# Crystals that contain nickel: maximum atomic spin moments

Using FLEUR MaX-R8.1 at the PW91 level, we obtain the maximum atomic spin moments for 19 crystals that contain nickel. The table below summarizes them. A relaxation with PBE precedes these calculations and fixes the crystal structures. The calculations do not produce the mean atomic mass. We obtain it from the formula.

```
crystal             max. spin moment of an atom (μB)  mean atomic mass (u)
MnNi6O8 (R-3m)                                  2.61                    36
FeNiO2 (Fd-3m)                                  3.65                    37
FeNiB (Fmmm)                                    1.80                    42
NiAgO2 (P6_3/mmc)                               0.73                    50
RbNiCl3 (P6_3/mmc)                              1.48                    50
V8CoNi3 (Pm-3m)                                 0.00                    54
Fe2Ni (I4/mmm)                                  2.54                    57
Mn2CoNi (Pmmm)                                  2.42                    57
Mn3Co2Ni (P4/mmm)                               3.22                    57
FeNi (P4mm)                                     2.66                    57
FeNi (P4/mmm)                                   2.67                    57
MnFe2CoNi8 (Pmm2)                               3.25                    58
FeCoNiPd (Pmmm)                                 2.95                    70
EuNi2As2 (I4/mmm)                               6.63                    84
MnIn2Ni (P4/mmm)                                3.33                    86
FeNi2Ir (Pmm2)                                  2.85                    91
Co3Ni2W2 (I4mm)                                 1.78                    95
FeCoNi3Pt3 (Pmm2)                               3.08                   110
CoNi3W8 (Pm-3m)                                 1.05                   142
```

Across the table, the maximum atomic spin moment and the mean atomic mass vary without a recognizable pattern. EuNi2As2 shows the largest maximum atomic spin moment in the table (6.63 μB), while V8CoNi3 shows the smallest (0.00 μB).

Whether every crystal considered here can be made lies beyond what such calculations show. A few exist only on paper.